Table of density and formation energy for crystals of space group P-43m

The table below gives the density and formation energy of 10 crystals of space group P-43m, calculated with rSCAN in GPAW.

<table>
<tr><th>crystal</th><th>density (g/cm³)</th><th>formation energy (eV/atom)</th></tr>
<tr><td>Si4Ge3C</td><td>3.93</td><td>0.22</td></tr>
<tr><td>Si4GeC3</td><td>3.62</td><td>0.19</td></tr>
<tr><td>Ge7C</td><td>5.46</td><td>0.31</td></tr>
<tr><td>Ge3C5</td><td>5.67</td><td>0.67</td></tr>
<tr><td>Cd4H5F3</td><td>5.99</td><td>-0.63</td></tr>
<tr><td>NaLiZn3Te4</td><td>4.92</td><td>-0.65</td></tr>
<tr><td>KLi7O4</td><td>2.09</td><td>-1.64</td></tr>
<tr><td>Na2Zn3Te4</td><td>4.62</td><td>-0.57</td></tr>
<tr><td>Li7AgO4</td><td>3.24</td><td>-1.61</td></tr>
<tr><td>NaLi7O4</td><td>2.10</td><td>-1.82</td></tr>
</table>

If we sort the table by density, Cd4H5F3 comes out on top with 5.99 g/cm³ and KLi7O4 at the bottom with 2.09 g/cm³. A higher formation energy usually goes with a higher density in this table. This is a tendency, and it has exceptions. The tendency does not hold everywhere. Take Si4Ge3C and Cd4H5F3: Si4Ge3C has the higher formation energy, 0.22 eV/atom against -0.63 eV/atom, but its density of 3.93 g/cm³ is lower than the 5.99 g/cm³ of Cd4H5F3. Si4GeC3 and NaLiZn3Te4 form another exception. Si4GeC3 has the higher formation energy (0.19 eV/atom against -0.65 eV/atom), yet its density is lower, with 3.62 g/cm³ compared with 4.92 g/cm³ for NaLiZn3Te4.